# The elastic constant C44, Poisson's ratio and Grüneisen parameter of crystals of two elements

Here I collect 8 crystals of two elements and give their elastic constant C44, Poisson's ratio and Grüneisen parameter, each calculated with PET-OMAD-S using UPET 0.3.1.

```
crystal,structure,C44 (GPa),Poisson's ratio,Grüneisen parameter at 300 K
RbI,CsCl type,5,0.2698,1.70
SiS2,P3_221,27,0.2702,1.39
YHg,CsCl type,35,0.3246,1.96
PdAs2,Pa-3,46,0.2998,1.61
SrRh2,cubic Laves,48,0.3436,2.08
CaPt5,P6/mmm,85,0.3014,1.91
ZnO,rock salt,90,0.3177,2.58
AlRh,CsCl type,113,0.2781,1.92
```

As a tendency, the Grüneisen parameter and the Poisson's ratio rise together in this table. Compare RbI with SiS2. Although RbI has the larger Grüneisen parameter, 1.70 against 1.39, its Poisson's ratio of 0.2698 is lower than that of SiS2, 0.2702. The Poisson's ratio ranges from 0.2698 for RbI to 0.3436 for SrRh2.